Calculated band gaps of crystals of space group Cmcm that contain arsenic

This table lists the band gaps of 8 crystals of space group Cmcm that contain arsenic, which I calculated with r2SCAN in GPAW. Before these calculations, the crystal structures were relaxed with PBE. The mean atomic mass follows from the chemical formula alone, so it is not a computed result.

\begin{tabular}{lrr}
\hline
crystal & band gap (eV) & mean atomic mass (u) \\
\hline
Na2AuAs & 0.6 & 79.5 \\
K2PdAs2 & 0.9 & 66.9 \\
K2AgAs & 1.4 & 65.2 \\
K2NiAs2 & 0.3 & 57.3 \\
K2CuAs & 1.4 & 54.2 \\
Ti2As2O & 0.0 & 52.3 \\
Na2NiAs2 & 0.0 & 50.9 \\
Li2NiAs2 & 0.0 & 44.5 \\
\hline
\end{tabular}

Most crystals with a higher mean atomic mass also come out with a larger band gap. This does not hold for Na2AuAs and K2CuAs: Na2AuAs has the higher mean atomic mass of the two, 79.5 u against 54.2 u, and still the smaller band gap, 0.6 eV against 1.4 eV. The 4 crystals that contain potassium have a mean band gap of 1.0 eV, the others one of 0.1 eV.